Computed volume per atom and band gap, crystals that contain oxygen

For each of 12 crystals that contain oxygen, the volume per atom and band gap were calculated with optB88-vdW using VASP 6.6.1 and are given in the table below.

<table>
<tr><th>crystal</th><th>structure</th><th>volume per atom (Å³)</th><th>band gap (eV)</th></tr>
<tr><td>Sr2MnCoO6</td><td>Fm-3m</td><td>11.130</td><td>0.0</td></tr>
<tr><td>IrWO4</td><td>Cmmm</td><td>11.304</td><td>0.0</td></tr>
<tr><td>MgCu3O4</td><td>P4/mmm</td><td>9.486</td><td>0.0</td></tr>
<tr><td>SrCuO2</td><td>P4/mmm</td><td>13.422</td><td>0.0</td></tr>
<tr><td>MoO2</td><td>R3m</td><td>11.422</td><td>0.6</td></tr>
<tr><td>WO2</td><td>R3m</td><td>11.590</td><td>1.0</td></tr>
<tr><td>MgZn3O4</td><td>P4/mmm</td><td>9.930</td><td>1.3</td></tr>
<tr><td>AlGaCu2O4</td><td>P-3m1</td><td>10.709</td><td>1.3</td></tr>
<tr><td>V2O5</td><td>P2_1/m</td><td>11.541</td><td>1.4</td></tr>
<tr><td>ZrSeO</td><td>P2_13</td><td>16.799</td><td>2.0</td></tr>
<tr><td>SiGeO4</td><td>Cmmm</td><td>8.784</td><td>2.8</td></tr>
<tr><td>Zr2HfTiO8</td><td>P-42m</td><td>10.966</td><td>3.3</td></tr>
</table>

The data give no clear link between the volume per atom and the band gap. Sr2MnCoO6 and Zr2HfTiO8 have nearly the same volume per atom (11.130 Å³ and 10.966 Å³) but clearly different band gaps (0.0 eV and 3.3 eV).